I ran r2SCAN+D3(BJ) calculations in GPAW for 16 crystals that contain oxygen and collected their volume per atom and density in the table below.

```
crystal,structure,volume per atom (Å³),density (g/cm³)
HgO,Pnma,16.129,11.1
LaAlO3,cubic perovskite,10.820,6.6
InCuO,Cmme,17.080,6.3
WO3,Cmcm,15.943,6.0
CdMoTeO6,P-42_1m,13.784,5.8
Al2CdSnO6,P-3m1,11.546,5.5
BaCaO2,P-6m2,17.038,5.1
AgNO2,Imm2,13.040,4.9
MgSnO2,Pm,15.664,4.6
Ba3MgO,Pm-3m,34.912,4.3
Sr3MgO,Pm-3m,29.514,3.4
MgTiO3,P4mm,12.239,3.3
CrO3,Ama2,13.822,3.0
CO2,P6_322,8.647,2.8
GeO2,Fd-3m,20.995,2.8
Ca3MgO,Pm-3m,24.097,2.2
```

I see no clear relation between density and volume per atom in this table. I use density = mean atomic mass / volume per atom, with mass in u and volume in Å³, times 1.6605 for g/cm³. The density grows steadily down the group: Ca3MgO 2.2 g/cm³, Sr3MgO 3.4 g/cm³, Ba3MgO 4.3 g/cm³.